Crystals of three elements and their calculated volume per atom, bulk modulus, maximum zone-centre phonon frequency without LO shift and shear modulus

The table below lists the volume per atom, bulk modulus, maximum zone-centre phonon frequency without LO shift and shear modulus of 18 crystals of three elements, which we calculate with SevenNet-l3i5 in SevenNet.

```
crystal,volume per atom (Å³),bulk modulus (GPa),"max. phonon at Γ, no LO shift (cm⁻¹)",shear modulus (GPa)
BaCa2As2 (Cmc2_1),31.721,34.4,221.8,17.3
NiRuSi (half-Heusler),13.658,322.9,311.5,10.8
TaNbC2 (Pmma),11.346,309.5,736.7,148.0
Fe6Co5Pd (Pmmm),11.784,203.7,322.5,56.1
CoPd2Rh (C2/m),14.304,196.5,235.6,66.6
ZrTiO2 (P-6),11.541,200.1,599.8,83.6
Rh3Ge2Se2 (R-3m),17.002,76.3,277.7,30.0
ErZnPb (half-Heusler),24.443,65.2,154.2,18.2
InBiF4 (Cmmm),21.738,13.2,420.0,6.5
GaNi2Bi (Pmc2_1),16.704,86.7,255.5,23.2
GaInSb2 (C222),26.247,47.3,125.7,16.2
BiSbO4 (Cmmm),14.597,139.4,671.9,57.9
Si2CO6 (C2),10.766,72.4,1149.3,60.6
W2Si3Ge (Pm),14.136,219.6,464.9,96.0
Zn3CdO4 (Amm2),14.117,108.1,542.0,26.2
Gd2PSe (R-3m),24.453,69.1,259.6,41.2
BaYAs (I4/mmm),29.262,49.7,165.8,22.3
HfTa3O8 (C2/m),12.225,239.2,599.9,68.0
```

Crystals with a larger volume per atom tend to have a lower bulk modulus, though the relation is not strict. An exception is W2Si3Ge: its volume per atom of 14.136 Å³ is larger than that of Si2CO6 (10.766 Å³), while its bulk modulus of 219.6 GPa is higher than that of Si2CO6 (72.4 GPa). The bulk modulus ranges from 13.2 GPa for InBiF4 to 322.9 GPa for NiRuSi.